**Computed elastic constants C11 for crystals that contain molybdenum**

The table lists the elastic constants C11 of 6 crystals that contain molybdenum, calculated with PET-OMat-S in UPET 0.3.1. The mean atomic masses were derived from the formulas alone.

| crystal | structure | C11 (GPa) | mean atomic mass (u) |
|---|---|---|---|
| HfMo2N3 | P-3m1 | 411.2 | 68.7 |
| W3Mo5N8 | P3m1 | 608.0 | 71.5 |
| Ta2CoMo | Heusler | 311.8 | 129.2 |
| HfMoN2 | P3m1 | 404.6 | 75.6 |
| CoNiMo | P3m1 | 276.0 | 71.2 |
| NbMoN | P3m1 | 350.3 | 67.6 |

The elastic constant C11 was highest for W3Mo5N8, with 608.0 GPa, and lowest for CoNiMo, with 276.0 GPa. In this set, the elastic constant C11 did not follow the mean atomic mass in any clear way.